Maximum atomic spin moment, maximum gap near the Fermi level and distance to the site's neighbours of point defects in crystals that contain cadmium

Listed: maximum atomic spin moment, maximum gap near the Fermi level and distance to the site's neighbours of 6 point defects in crystals that contain cadmium, computed with PBEsol in VASP 6.6.1.

| crystal | crystal structure | defect | max. spin moment of an atom (μB) | max. gap near the Fermi level (eV) | mean distance to neighbours (Å) |
|---|---|---|---|---|---|
| CsCdBr3 | P6_3/mmc | Ag-doped, cell of 30 atoms | 0.27 | 2.194 | 2.750 |
| MgZn2CdO4 | Amm2 | Ag-doped, cell of 32 atoms | 0.29 | 0.389 | 2.203 |
| CdCl2 | – | 14.3% Sb, sheet | 0.34 | 3.032 | 2.820 |
| Ga2CdO4 | spinel | 12.5% N | 0.40 | 0.746 | 2.031 |
| CdS | zinc blende | Fe-doped, cell of 32 atoms | 3.25 | 0.812 | 2.306 |
| CdTe | wurtzite | 12.5% Mn, +1.6% biaxial strain in the (0001) plane | 4.20 | 0.549 | 2.721 |

At 3.032 eV, the maximum gap near the Fermi level of CdCl2 with 14.3% Sb is the largest in the table. The smallest is that of Ag-doped MgZn2CdO4, at 0.389 eV. A larger maximum gap near the Fermi level mostly goes with a larger distance to the site's neighbours here. Compare Ga2CdO4 with 12.5% N (maximum gap near the Fermi level 0.746 eV, distance to the site's neighbours 2.031 Å) with Ag-doped MgZn2CdO4 (maximum gap near the Fermi level 0.389 eV, distance to the site's neighbours 2.203 Å). Ga2CdO4 with 12.5% N has the larger maximum gap near the Fermi level, yet the smaller distance to the site's neighbours.